The outward shift of the neighbours and defect formation energy of 13 point defects in crystals that contain aluminium were computed at the PET-OMat-S level with UPET. The table below collects the results.

```
crystal      crystal structure                                                                       defect  mean outward shift of neighbours (Å)  defect formation energy (eV)
Al4As3P                   Pmm2                             P-on-As antisite (site 1 of 2), cell of 32 atoms                                -0.067                        -0.279
LaYAl2O6                   R32                                           Y-on-La antisite, cell of 40 atoms                                -0.105                         0.009
Al                    P6_3/mmc                                   Al vacancy (site 2 of 2), cell of 47 atoms                                -0.029                         0.540
SrAl4                   I4/mmm                                   Al vacancy (4-fold site), cell of 24 atoms                                -0.070                         0.712
NbAlRu2                 P4/mmm                                          Ru-on-Nb antisite, cell of 32 atoms                                 0.029                         1.271
TaNbAl6                   C2/m            Ta-on-Al antisite (next to 8 Al, 3 Nb and 1 Ta), cell of 24 atoms                                -0.004                         1.376
TaNb3Al4O16               Immm                            Nb-on-Al antisite (site 2 of 2), cell of 24 atoms                                 0.054                         1.495
Al2GaIn3N6                P31m                                          Ga-on-Al antisite, cell of 36 atoms                                 0.061                         1.718
GaAlN2                    P3m1  Ga-on-Al antisite, −2% biaxial strain in the (0001) plane, cell of 36 atoms                                 0.054                         1.970
AlB4P5                      Cm                                    B vacancy (site 3 of 4), cell of 29 atoms                                -0.030                         3.036
Al2GaSb3                  P3m1                                  Sb vacancy (next to 4 Al), cell of 23 atoms                                -0.110                         3.136
AlInAs2                 Pmn2_1                                                 Al vacancy, cell of 31 atoms                                -0.224                         3.620
AlRh                 CsCl type                                          Al-on-Rh antisite, cell of 32 atoms                                 0.061                         4.857
```

The highest defect formation energy was found for the Al-on-Rh antisite in AlRh, at 4.857 eV. The lowest defect formation energy belonged to the P-on-As antisite in Al4As3P, at -0.279 eV. The defect formation energy showed no clear dependence on outward shift of the neighbours across the table.